The table below lists the change in volume per atom, substitution energy and distance to the site's neighbours of 10 bismuth-doped crystals, as calculated with r2SCAN in the unnamed code.

```json
[
  {"crystal": "NiSi2", "crystal structure": "fluorite", "defect": "Bi-doped, cell of 24 atoms", "change in volume (%)": 6.22, "substitution energy (eV)": 3.197, "mean distance to neighbours (Å)": 2.519},
  {"crystal": "HfTi3O8", "crystal structure": "Cm", "defect": "Bi-doped, cell of 36 atoms", "change in volume (%)": 3.86, "substitution energy (eV)": 7.800, "mean distance to neighbours (Å)": 2.174},
  {"crystal": "Sr3Ti2O7", "crystal structure": "I4/mmm", "defect": "Bi-doped, cell of 48 atoms", "change in volume (%)": 3.48, "substitution energy (eV)": 9.243, "mean distance to neighbours (Å)": 2.150},
  {"crystal": "TiTaNb2N4", "crystal structure": "P3m1", "defect": "Bi-doped, cell of 32 atoms", "change in volume (%)": 3.01, "substitution energy (eV)": 7.544, "mean distance to neighbours (Å)": 2.394},
  {"crystal": "AlGa5As3P3", "crystal structure": "Pm", "defect": "Bi-doped, cell of 24 atoms", "change in volume (%)": 3.00, "substitution energy (eV)": 1.725, "mean distance to neighbours (Å)": 2.609},
  {"crystal": "Zn3TeSeS", "crystal structure": "P3m1", "defect": "Bi-doped, cell of 36 atoms", "change in volume (%)": 2.63, "substitution energy (eV)": 3.147, "mean distance to neighbours (Å)": 2.685},
  {"crystal": "Ag", "crystal structure": "P6_3/mmc", "defect": "Bi-doped, cell of 48 atoms", "change in volume (%)": 1.50, "substitution energy (eV)": 0.551, "mean distance to neighbours (Å)": 3.000},
  {"crystal": "GaAs", "crystal structure": "wurtzite", "defect": "Bi-doped, cell of 48 atoms", "change in volume (%)": 1.44, "substitution energy (eV)": 1.327, "mean distance to neighbours (Å)": 2.648},
  {"crystal": "Ge2Sb2Te5", "crystal structure": "Cm", "defect": "Bi-doped, cell of 36 atoms", "change in volume (%)": 0.74, "substitution energy (eV)": -0.230, "mean distance to neighbours (Å)": 3.150},
  {"crystal": "HgTe", "crystal structure": "P3_221", "defect": "Bi-doped, cell of 24 atoms", "change in volume (%)": -0.51, "substitution energy (eV)": 0.647, "mean distance to neighbours (Å)": 3.101}
]
```

Of the crystals in the table, Bi-doped Sr3Ti2O7 has the highest substitution energy, at 9.243 eV, and Bi-doped Ge2Sb2Te5 the lowest, at -0.230 eV. Where the substitution energy is higher, the distance to the site's neighbours is usually smaller. This does not hold for Bi-doped Zn3TeSeS and Bi-doped AlGa5As3P3. The substitution energy is 3.147 eV for Bi-doped Zn3TeSeS and 1.725 eV for Bi-doped AlGa5As3P3, while the distance to the site's neighbours is 2.685 Å and 2.609 Å, so the distance to the site's neighbours of Bi-doped Zn3TeSeS is larger.